Computed net spin moment per atom, density of states near the Fermi level and formation energy for a set of crystals that contain chromium

Here you find 9 crystals that contain chromium with their net spin moment per atom, density of states near the Fermi level and formation energy, each calculated with PBE in SIESTA.

```
crystal,structure,net moment per atom (μB),DOS within 0.2 eV of the Fermi level (states/eV per atom),formation energy (eV/atom)
Cr2CoPb,Heusler,2.007,0.81,0.678
Cr2GaCo,Heusler,1.478,1.14,0.173
MnCrAs2,P-3m1,1.387,0.59,-0.200
CrBrCl,P4/nmm,1.333,1.39,-0.731
Cr2CuS4,P2/m,0.725,0.52,-0.573
NbCrC2,R-3m,0.443,0.48,-0.237
ZrTi2Cr2N5,R3m,0.438,0.35,-1.411
TiCrB,P-62m,0.275,0.75,-0.465
CrSnO3,R3c,0.000,0.47,-1.574
```

- The density of states near the Fermi level is highest for CrBrCl, at 1.39 states/eV per atom, and lowest for ZrTi2Cr2N5, at 0.35 states/eV per atom.
- You can see a tendency for the density of states near the Fermi level to be higher where the net spin moment per atom is larger.
- Compare Cr2CoPb and CrBrCl: the net spin moment per atom is 2.007 μB for Cr2CoPb and 1.333 μB for CrBrCl, while the density of states near the Fermi level is 0.81 states/eV per atom and 1.39 states/eV per atom. So Cr2CoPb has the larger net spin moment per atom but a lower density of states near the Fermi level.